Below are the distance to the site's neighbours, density of states near the Fermi level and change in volume per atom of 8 point defects in crystals that contain germanium. All values were calculated with LDA using SIESTA.

```
crystal	crystal structure	defect	mean distance to neighbours (Å)	DOS within 0.4 eV of the Fermi level (states/eV per atom)	change in volume (%)
SiGe2C	R3m	25% S	2.18	0.194	9.26
GeSn3C2	P3m1	25% B	2.25	0.161	1.47
Ge3Sn	R3m	4.76% P	2.47	0.158	0.15
HgGeSb2	R3m	25% Si	2.51	0.316	-8.78
GaGe2SbTe5	P3m1	20% As	2.54	0.376	-5.13
Si5Ge4Sn	R3m	8.33% Sb	2.60	0.173	1.58
Ge7Sn3	Cm	11.1% Sb	2.74	0.115	0.91
Ca2Cd6SiGe	P4mm	8.33% In	2.92	0.381	0.76
```

Of all entries, Ca2Cd6SiGe with 8.33% In has the largest distance to the site's neighbours, at 2.92 Å, and SiGe2C with 25% S the smallest, at 2.18 Å. Across the table, knowing the distance to the site's neighbours of a crystal says little about its change in volume per atom.